### Selenium-doped crystals that contain tellurium, calculated change in volume per atom, distance to the site's neighbours and substitution energy

For 8 selenium-doped crystals that contain tellurium, change in volume per atom, distance to the site's neighbours and substitution energy were calculated with r2SCAN+D3(BJ) using the unnamed code. The results are listed below.

```
crystal   crystal structure                      defect  change in volume (%)  mean distance to neighbours (Å)  substitution energy (eV)
Sb2Te3                 R-3m  Se-doped, cell of 35 atoms                −0.076                             3.43                      1.23
InSbTe2S                R3m  Se-doped, cell of 35 atoms                −0.279                             2.79                     −0.18
Pt4Te7S                P3m1  Se-doped, cell of 36 atoms                −0.490                             2.56                      0.12
HfTe2             CdI2 type  Se-doped, cell of 27 atoms                −0.743                             2.67                     −0.79
Bi2Te3                 R-3m  Se-doped, cell of 35 atoms                −0.838                             3.16                     −0.27
GeBiTe3               P-31m  Se-doped, cell of 30 atoms                −0.892                             2.37                     −0.28
In3Te4                 R-3m  Se-doped, cell of 28 atoms                −1.148                             2.70                     −0.37
Zr3Te2               I4/mmm  Se-doped, cell of 25 atoms                −1.174                             2.77                     −0.84
```

The table shows a tendency for change in volume per atom to be larger where substitution energy is higher. An exception: Se-doped GeBiTe3 has a substitution energy of −0.28 eV against −0.79 eV for Se-doped HfTe2, so the higher value, but a change in volume per atom of −0.892 % against −0.743 %, which is smaller. Substitution energy is highest for Se-doped Sb2Te3 (1.23 eV) and lowest for Se-doped Zr3Te2 (−0.84 eV).

The defects carry no charge. Atoms removed or added are exchanged with the pure elements.